The mean nearest-neighbour distance and formation energy shown here for 11 crystals that contain germanium come from PET-OMAD-S calculations run in UPET 0.3.1. The mean atomic mass is not a calculated result but follows from the formula.

| crystal | mean atomic mass (u) | mean nearest-neighbour distance (Å) | formation energy (eV/atom) |
|---|---|---|---|
| ZrSi4GeN8 (F-43m) | 28 | 1.898 | −0.960 |
| Si4GeC3 (Amm2) | 28 | 1.956 | 0.153 |
| Si4Ge4SnC (Cm) | 53 | 2.226 | 0.167 |
| SiGe2P4 (P2_1/m) | 42 | 2.294 | 0.177 |
| Si11Ge (C2) | 32 | 2.354 | 0.002 |
| Si5Ge3 (Pm) | 45 | 2.364 | 0.009 |
| SiGe (Cc) | 50 | 2.378 | 0.010 |
| In2Cu3Ge (Amm2) | 82 | 2.621 | 0.141 |
| ZrTiSi2Ge2 (C2) | 57 | 2.636 | −0.580 |
| Sc2In2GeSnSe8 (C222) | 82 | 2.710 | −0.782 |
| Ge4SnTe4Se (Cm) | 100 | 2.797 | −0.158 |

The table shows a tendency for a larger mean nearest-neighbour distance to go along with a higher mean atomic mass. Compared with Si4Ge4SnC, Si11Ge has the larger mean nearest-neighbour distance (2.354 Å against 2.226 Å), yet its mean atomic mass, at 32 u against 53 u, is lower. The largest mean nearest-neighbour distance in the table belongs to Ge4SnTe4Se (2.797 Å), the smallest to ZrSi4GeN8 (1.898 Å).